SIESTA 5.4.2 calculations with LDA gave the mean nearest-neighbour distance and density of the 15 crystals of space group P6_3/mmc in the table. The mean atomic mass follows directly from each formula and is not an output of the calculations.

| crystal | mean atomic mass (u) | mean nearest-neighbour distance (Å) | density (g/cm³) |
|---|---|---|---|
| BaInP | 94 | 2.93 | 5.6 |
| ZrS2 | 52 | 2.56 | 4.2 |
| CdSe | 96 | 2.64 | 6.0 |
| Ti3SiC2 | 33 | 2.18 | 4.7 |
| ZnSe2 | 74 | 2.58 | 6.1 |
| CuScO2 | 35 | 1.88 | 4.8 |
| SnO2 | 50 | 1.92 | 2.9 |
| KTaO2 | 63 | 2.23 | 8.7 |
| CaCuP | 45 | 2.52 | 4.3 |
| BaTl2 | 182 | 3.21 | 9.4 |
| TiS2 | 37 | 2.41 | 3.5 |
| Ti3Ga | 53 | 2.74 | 5.8 |
| InCuO2 | 53 | 1.90 | 6.6 |
| MoS2 | 53 | 2.39 | 5.2 |
| Ti3In | 65 | 2.86 | 6.3 |

Crystals with a larger mean nearest-neighbour distance tend to have a higher mean atomic mass. The tendency fails for TiS2 compared with InCuO2. Its mean nearest-neighbour distance is larger (2.41 Å against 1.90 Å), but its mean atomic mass is lower (37 u against 53 u). The mean nearest-neighbour distance ranges from 1.88 Å for CuScO2 to 3.21 Å for BaTl2.